Fermi velocity and density of states near the Fermi level of crystals with the Heusler structure

For 6 crystals with the Heusler structure I give here the Fermi velocity and density of states near the Fermi level. The values come from my own calculations with RPBE, run in VASP 6.6.1. The structures used here had been relaxed beforehand with PBEsol, not with the method of the calculations themselves. Unlike the other columns, the mean atomic mass comes from the formula and not from any calculation.

```
crystal  mean Fermi velocity (×10⁵ m/s)  DOS within 0.2 eV of the Fermi level (states/eV per atom)  mean atomic mass (u)
MnRh2Sn                             4.3                                                        0.5                  94.9
TiMnRh2                             3.8                                                        0.3                  77.2
Al2CoIr                             3.4                                                        0.4                  76.3
MnRh2Ge                             3.9                                                        0.5                  83.3
Mg2CdAu                            12.8                                                        0.3                  89.5
LuMnRh2                             3.3                                                        0.5                 108.9
```

No crystal here exceeds the Fermi velocity of Mg2CdAu, which is 12.8 ×10⁵ m/s, and none falls below that of LuMnRh2, which is 3.3 ×10⁵ m/s. The density of states near the Fermi level does not follow the Fermi velocity in any clear way here.